For 7 films with (110) faces that contain sulfur we have calculated the band gap, surface energy, electron affinity and ionisation energy with PBE, using VASP, and the results are collected in the following table.

\begin{tabular}{lrrrrrr}
\hline
crystal & crystal structure & film & band gap (eV) & surface energy (J/m²) & electron affinity (eV) & ionisation energy (eV) \\
\hline
Sn2TeS3(110) & Imm2 & 10.9 Å & 0.2 & 0.2 & 5.4 & 5.531 \\
NiPt3S4(110) & Pmmm & 12.0 Å & 0.2 & 0.6 & 5.2 & 5.355 \\
CuInS2(110) & I-42d & 7.9 Å & 0.7 & 0.4 & 4.4 & 5.110 \\
LiPS3(110) & C2/m & 5.6 Å & 2.1 & 0.0 & 4.3 & 6.421 \\
MgZnCd2S2O2(110) & Amm2 & 5.2 Å & 1.3 & 0.7 & 4.1 & 5.421 \\
CdS(110) & zinc blende & 4.1 Å & 2.1 & 0.3 & 3.9 & 6.011 \\
SrS(110) & rock salt & 12.9 Å & 2.2 & 0.8 & 1.9 & 4.142 \\
\hline
\end{tabular}

We can see a general tendency here: where the surface energy is higher, the ionisation energy is mostly lower. The tendency does not hold for MgZnCd2S2O2(110) and CuInS2(110). With a higher surface energy (0.7 J/m² against 0.4 J/m²), MgZnCd2S2O2(110) still has a higher ionisation energy (5.421 eV against 5.110 eV). In the table, LiPS3(110) has the highest ionisation energy and SrS(110) the lowest, with values of 6.421 eV and 4.142 eV respectively.